**Crystals of 5 elements compared by density, formation energy and mean nearest-neighbour distance**

Below you will find 15 crystals of 5 elements, each with its density, formation energy and mean nearest-neighbour distance. These numbers were calculated, not measured: the method is PET-MAD-S 1.6, and the program is UPET. Calculations of this kind say nothing about whether each of these crystals can be made, and some of them exist only on paper.

| crystal | structure | density (g/cm³) | formation energy (eV/atom) | mean nearest-neighbour distance (Å) |
|---|---|---|---|---|
| Cu4BiAs2PS4 | Pm | 5.349 | -0.2359 | 2.27 |
| Sn2Pb4TeSe2S3 | Cm | 6.927 | -0.5697 | 2.86 |
| BaPbBiSbS6 | Cm | 5.418 | -0.7483 | 2.63 |
| MgZn3Cd2Hg2Se8 | Cm | 5.835 | -0.7518 | 2.52 |
| Y4AlGaIn4N10 | Pm | 6.869 | -0.8732 | 2.24 |
| Mg2GaAgSe2S2 | Pmn2_1 | 3.899 | -1.0825 | 2.39 |
| Sc2Al2GaInN6 | Amm2 | 5.543 | -1.1333 | 2.05 |
| YScAlInN4 | Pmm2 | 5.790 | -1.2235 | 2.20 |
| CsRbSnI5Cl | Imm2 | 4.375 | -1.2908 | 3.04 |
| Cs2SnI4BrCl | I4mm | 4.472 | -1.3790 | 3.02 |
| CsKInAgCl6 | P4_2/mmc | 3.542 | -1.6473 | 2.77 |
| NaLi3AgBr2Cl3 | Imm2 | 3.356 | -1.6873 | 2.66 |
| CsRbLiInCl6 | F-43m | 3.413 | -1.9530 | 2.75 |
| Cs2BaSnBr2Cl4 | I4/mmm | 3.373 | -2.0477 | 3.10 |
| CsRb3Ag2Bi2F12 | P-4m2 | 5.207 | -2.4727 | 2.46 |

There is a tendency here: a higher density usually goes along with a higher formation energy. The trend is not followed by Y4AlGaIn4N10 and Cu4BiAs2PS4. The density of Y4AlGaIn4N10 is higher (6.869 g/cm³, against 5.349 g/cm³ for Cu4BiAs2PS4), while the formation energy of Y4AlGaIn4N10, at -0.8732 eV/atom, is lower than the -0.2359 eV/atom of Cu4BiAs2PS4. CsRb3Ag2Bi2F12 and CsKInAgCl6 are another exception: CsRb3Ag2Bi2F12 has the higher density (5.207 g/cm³ against 3.542 g/cm³), yet its formation energy is lower than that of CsKInAgCl6 (-2.4727 eV/atom against -1.6473 eV/atom). Of all the crystals in the table, Sn2Pb4TeSe2S3 has the highest density, 6.927 g/cm³, and NaLi3AgBr2Cl3 has the lowest, 3.356 g/cm³. On average, the density is 3.755 g/cm³ for the 6 crystals that contain chlorine and 5.649 g/cm³ for the remaining ones.